Formation energies calculated for crystals of space group R3m that contain sulfur

We calculated the formation energies of 6 crystals of space group R3m that contain sulfur with RPA@r2SCAN, using VASP 6.6.1, and collect the results in the table below. The geometries underlying these results were relaxed with HSE06 in a preceding step. The mean atomic mass listed in the table is not a calculated quantity but follows directly from the chemical formula. Whether all of these crystals can actually be made is not something these calculations can show, and some are known only on paper.

```
crystal,mean atomic mass (u),formation energy (eV/atom)
AgAsSeS,73.46,-0.087
ScAgSeS,65.96,-1.339
ScCdPS,55.10,-0.998
InCdPS,72.57,-0.568
AlCdPS,50.61,-0.844
InAgSeS,83.43,-0.508
```

For the majority of entries, a crystal whose formation energy is higher than that of another also has a higher mean atomic mass. Comparing AlCdPS and ScAgSeS shows a deviation from this behaviour, since AlCdPS combines a higher formation energy (-0.844 eV/atom against -1.339 eV/atom) with a mean atomic mass that is lower (50.61 u against 65.96 u). Of all entries, the formation energy is highest for AgAsSeS, at -0.087 eV/atom, and lowest for ScAgSeS, at -1.339 eV/atom.